For 13 crystals that contain mercury, the density and volume per atom were calculated with r2SCAN+SOC using the unnamed plane-wave code, and the results are given below. The mean atomic mass was not calculated with the method above. It follows from the chemical formula.

| crystal | density (g/cm³) | volume per atom (Å³) | mean atomic mass (u) |
|---|---|---|---|
| Nb2Hg2O7 (Fd-3m) | 8.1 | 13.08 | 63.5 |
| Cu2HgGeS4 (I-42m) | 5.5 | 19.83 | 66.1 |
| ZnHgS2 (P6_3mc) | 6.1 | 22.47 | 82.5 |
| CdHgTeS (P4/mmm) | 8.0 | 24.54 | 118.2 |
| HgS (zinc blende) | 7.5 | 25.75 | 116.3 |
| ZnHgSe2 (Cm) | 6.8 | 25.81 | 106.0 |
| Zn3HgTe2SeS (Cm) | 6.0 | 26.21 | 95.4 |
| Hg4SeS3 (P3m1) | 7.6 | 26.61 | 122.2 |
| HgPbTeS (P4/mmm) | 8.5 | 27.81 | 141.9 |
| HgSe (zinc blende) | 7.9 | 29.24 | 139.8 |
| HgZnTe2 (P-4m2) | 6.8 | 31.68 | 130.3 |
| HgZnTe2 (P6_3mc) | 6.8 | 31.74 | 130.3 |
| HgTe (zinc blende) | 7.8 | 35.14 | 164.1 |

The largest volume per atom belongs to HgTe, at 35.14 Å³, while Nb2Hg2O7 has the smallest, at 13.08 Å³. The volume per atom and the mean atomic mass tend to rise together: a larger volume per atom usually goes with a higher mean atomic mass. An exception is Zn3HgTe2SeS, whose volume per atom of 26.21 Å³ is larger than that of CdHgTeS (24.54 Å³), while its mean atomic mass, 95.4 u, is lower than that of CdHgTeS, 118.2 u. For HgS 25.75 Å³, HgSe 29.24 Å³, HgTe 35.14 Å³, one element goes down its group from crystal to crystal, and each step raises the volume per atom.